Films with (100) faces: surface energy and mean nearest-neighbour distance

This table covers surface energy and mean nearest-neighbour distance for 15 films with (100) faces. The numbers come from calculations. They were run in the unnamed plane-wave code with r2SCAN.

```
crystal,crystal structure,film,surface energy (J/m²),mean nearest-neighbour distance (Å)
Ag2GeTeS2(100),Imm2,4.1 Å,0.25,2.3144
CdSn4Se5(100),I4/m,4.7 Å,0.32,2.6965
Ag2S3(100),Fdd2,15.0 Å,0.49,2.2277
Mg2Cd2HgTeSe4(100),C2,9.7 Å,0.60,2.5741
AlInBAs3(100),Imm2,7.6 Å,0.61,2.2998
La2SbTe3(100),P4/nmm,11.1 Å,0.75,3.1804
Ba2MgAs2(100),Cmc2_1,6.8 Å,0.87,2.8484
BaSi(100),Cmcm,7.4 Å,0.92,2.9189
AlGa4P5(100),Imm2,5.8 Å,1.00,2.3348
TaMoO4(100),Cmmm,6.9 Å,1.04,1.9528
Sc3GaN4(100),I4/mmm,11.2 Å,1.19,2.1568
Y2AlSi2(100),Immm,6.1 Å,1.49,2.6823
ThCu2Si2(100),P4/nmm,6.1 Å,1.56,2.5126
Hf4N3(100),I4/mmm,9.0 Å,1.71,2.1998
Al3Ru4Mo(100),I4/mmm,8.5 Å,2.63,2.5377
```

The top value of the mean nearest-neighbour distance belongs to La2SbTe3(100): 3.1804 Å. The bottom value belongs to TaMoO4(100): 1.9528 Å. The surface energy and the mean nearest-neighbour distance show no clear relation in this table.